### Crystals that contain silver: density, volume per atom and formation energy

This table covers density, volume per atom and formation energy for 13 crystals that contain silver. The numbers come from calculations. They were run in VASP 6.6.1 with r2SCAN+rVV10. The atomic mass column needs no calculation. The formula fixes it.

| crystal | structure | density (g/cm³) | mean atomic mass (u) | volume per atom (Å³) | formation energy (eV/atom) |
|---|---|---|---|---|---|
| NbAg | R-3m | 9.587 | 100 | 17.4 | 0.32 |
| ZrZnAg2 | Heusler | 8.862 | 93 | 17.4 | -0.09 |
| Ag2PbBiI | P3m1 | 8.193 | 152 | 30.8 | -0.07 |
| AgBiTe2 | R-3m | 8.153 | 143 | 29.1 | -0.19 |
| AgBiTe2 | P4/mmm | 8.068 | 143 | 29.4 | -0.08 |
| LiAg2Sn | Heusler | 7.957 | 85 | 17.8 | -0.21 |
| NaTa2AgO6 | Amm2 | 7.953 | 59 | 12.3 | -2.61 |
| Ag2PbAsI | P3m1 | 7.570 | 125 | 27.4 | -0.20 |
| Ag2PbSbI | P3m1 | 7.505 | 134 | 29.7 | -0.16 |
| GaAgO2 | P4/mmm | 6.902 | 52 | 12.6 | -0.90 |
| Nb3Ag2TeS6 | Amm2 | 5.741 | 68 | 19.6 | -1.00 |
| CuAgSi4N6 | P-6m2 | 4.758 | 31 | 10.7 | -0.68 |
| LiAgCl2 | R-3m | 4.116 | 46 | 18.7 | -1.36 |

The top value of the volume per atom belongs to Ag2PbBiI: 30.8 Å³. The bottom value belongs to CuAgSi4N6: 10.7 Å³. Compare the mean atomic mass with the volume per atom. Crystals with a higher mean atomic mass mostly have a larger volume per atom too. This is a tendency, not a rule. An exception is NbAg compared with Nb3Ag2TeS6. Its mean atomic mass is higher: 100 u versus 68 u. Its volume per atom is smaller: 17.4 Å³ versus 19.6 Å³. One element moves down its group in Ag2PbAsI 27.4 Å³, Ag2PbSbI 29.7 Å³, Ag2PbBiI 30.8 Å³. Each step raises the volume per atom. 3 of the crystals contain bismuth. Their mean volume per atom is 29.8 Å³. For the others it is 18.4 Å³.